## Table of elastic constant C44, shear modulus and transverse speed of sound: crystals that contain oxygen

For this sheet I ran PET-OMat-S calculations in UPET on 9 crystals that contain oxygen. The table gives the resulting elastic constant C44, shear modulus and transverse speed of sound.

| crystal | C44 (GPa) | shear modulus (GPa) | transverse speed of sound (km/s) |
|---|---|---|---|
| MgO (rock salt) | 140 | 117 | 5.804 |
| ScAlO3 (cubic perovskite) | 122 | 127 | 5.549 |
| W2TeO9 (P4/mmm) | 73 | 130 | 4.574 |
| Mn2Ni3O5 (R-3m) | 79 | 84 | 3.753 |
| Ba2LuNbO6 (Fm-3m) | 77 | 86 | 3.500 |
| LiTaO3 (R3c) | 89 | 85 | 3.434 |
| VZn2BO6 (R3) | 26 | 49 | 3.219 |
| Li2NbVO6 (R3) | 28 | 39 | 3.104 |
| MnPtO3 (R3c) | 79 | 56 | 2.563 |

The shear modulus ranges from 39 GPa for Li2NbVO6 up to 130 GPa for W2TeO9. In most cases, the crystal with the higher shear modulus also has the higher transverse speed of sound. The tendency does not hold for W2TeO9 and MgO: although the shear modulus of W2TeO9 (130 GPa) is higher than that of MgO (117 GPa), the transverse speed of sound of W2TeO9 (4.574 km/s) is lower than that of MgO (5.804 km/s).